## Crystals of space group R3m, calculated density of states near the Fermi level and Fermi velocity

The following table contains calculated density of states near the Fermi level and Fermi velocity for 6 crystals of space group R3m. The calculations used PBE as implemented in GPAW 26.7.0.

```
crystal  DOS within 0.2 eV of the Fermi level (states/eV per atom)  mean Fermi velocity (×10⁵ m/s)
HgPtAs2                                                      0.532                            6.08
ZrWBC                                                        0.403                            4.51
InBSbAs                                                      0.353                            8.66
CuBiTe2                                                      0.304                            3.34
GaAgTe2                                                      0.266                            3.26
In2BiP                                                       0.172                            3.52
```

Crystals with a higher density of states near the Fermi level generally have a higher Fermi velocity as well. HgPtAs2 and InBSbAs are one exception. HgPtAs2 has the higher density of states near the Fermi level of the two, 0.532 states/eV per atom compared with 0.353 states/eV per atom, while its Fermi velocity, 6.08 ×10⁵ m/s, is lower than that of InBSbAs, 8.66 ×10⁵ m/s.